## Films with (100) faces that contain silicon: calculated density of states near the Fermi level and work function

Calculations were carried out with CP2K at the PBE level for 13 films with (100) faces that contain silicon. The density of states near the Fermi level and work function obtained are listed below. The geometries used were obtained from a preceding relaxation with PBEsol.

| crystal | crystal structure | film | DOS within 0.2 eV of the Fermi level (states/eV per atom) | work function (eV) |
|---|---|---|---|---|
| YNi2Si2(100) | I4/mmm | 7.9 Å | 0.65 | 4.347 |
| Ni2Si(100) | Pnma | 7.4 Å | 0.64 | 4.742 |
| NiPtSiGe(100) | Pmn2_1 | 3.5 Å | 0.63 | 4.816 |
| PtSi(100) | Pnma | 5.6 Å | 0.55 | 5.133 |
| TiSi(100) | Pnma | 12.9 Å | 0.51 | 2.909 |
| TiNiSiGe(100) | Pmn2_1 | 7.6 Å | 0.49 | 4.151 |
| YNiSi3(100) | Cmmm | 5.8 Å | 0.48 | 4.316 |
| LaRhSi3(100) | I4mm | 8.5 Å | 0.45 | 4.032 |
| Ni2SiGe(100) | Pmn2_1 | 8.4 Å | 0.45 | 4.805 |
| NiPdSi2(100) | Pmn2_1 | 5.1 Å | 0.39 | 4.538 |
| NiSi(100) | Pmmn | 5.9 Å | 0.36 | 5.011 |
| PdSi(100) | Pnma | 16.6 Å | 0.35 | 4.897 |
| Pt2SiGe(100) | Pmma | 9.8 Å | 0.19 | 4.810 |

Among the crystals listed, the work function is largest for PtSi(100), at 5.133 eV, and smallest for TiSi(100), at 2.909 eV. No clear relation between the work function and the density of states near the Fermi level is apparent in this table. For the 3 entries that contain platinum, the work function averages 4.920 eV. The remaining entries average 4.375 eV.